## Crystals that contain bromine and their elastic constant C12, birefringence and electronic permittivity

So what we're looking at is elastic constant C12, birefringence and electronic permittivity for 10 crystals that contain bromine, all calculated with PBE in VASP.

\begin{tabular}{lrrr}
\hline
crystal & C12 (GPa) & birefringence, extraordinary less ordinary index & electronic relative permittivity \\
\hline
Na2BrCl (P4/mmm) & 1 & -0.0031 & 2.648 \\
CsRb3I2Br2 (I4/mmm) & 3 & -0.0062 & 2.578 \\
CsRb3H2Br2 (I4/mmm) & 5 & 0.0031 & 2.613 \\
Rb2TeBr6 (Fm-3m) & 7 & 0.0000 & 3.740 \\
Na4BrCl3 (I4/mmm) & 11 & -0.0003 & 2.571 \\
LiBr (rock salt) & 17 & 0.0000 & 3.419 \\
RbScPBr (R3m) & 25 & -0.5222 & 5.952 \\
KScPBr (R3m) & 26 & -0.5782 & 5.972 \\
NaScPBr (R3m) & 27 & -0.5868 & 6.536 \\
AgBr (rock salt) & 32 & 0.0000 & 5.880 \\
\hline
\end{tabular}

The electronic permittivity spans from 2.571 for Na4BrCl3 up to 6.536 for NaScPBr. So elastic constant C12 and electronic permittivity tend to rise together, and a higher elastic constant C12 generally means a higher electronic permittivity. If you compare Na4BrCl3 with Na2BrCl, it goes against the trend. Na4BrCl3 has the higher elastic constant C12 (11 GPa against 1 GPa), and still its electronic permittivity (2.571) is lower than that of Na2BrCl (2.648). Going by the trend, AgBr has the higher elastic constant C12, 32 GPa against 26 GPa for KScPBr, so one would expect the usual ordering in electronic permittivity. It does not hold here either, since 5.880 for AgBr is lower than 5.972 for KScPBr. Take the 3 crystals that contain phosphorus. Their mean electronic permittivity is 6.153. For the remaining crystals it's 3.350.